### Band gaps for a set of crystals of three elements

Below are 12 crystals of three elements. Their band gaps come from HSE06@PBE calculations run in GPAW. The crystal structures were relaxed beforehand with PBE, a different method from the one used for these values. Mean atomic masses are given for comparison. They follow from the formula and are not an output of the calculations.

| crystal | structure | mean atomic mass (u) | band gap (eV) |
|---|---|---|---|
| NaH2N | Fddd | 10 | 3.182 |
| Zr3Si3N8 | P-6 | 34 | 3.318 |
| Ga2Ge2O7 | Fd-3m | 36 | 2.250 |
| Al8As3P5 | Pm | 37 | 2.442 |
| YNbO4 | P-4m2 | 41 | 3.779 |
| Ga5InN6 | Pm | 46 | 2.006 |
| AlInS3 | R3c | 48 | 2.321 |
| Rb2PdCl6 | Fm-3m | 54 | 2.529 |
| HfSnO4 | I4_1/a | 60 | 4.535 |
| WPbO5 | Pc | 67 | 1.332 |
| PbZrO3 | I4/m | 69 | 3.516 |
| Cs4P3Br3 | Cm | 86 | 2.850 |

No crystal here has a band gap above that of HfSnO4, which is 4.535 eV, and none has one below that of WPbO5, which is 1.332 eV. The band gaps do not follow the mean atomic masses in any clear way in these data.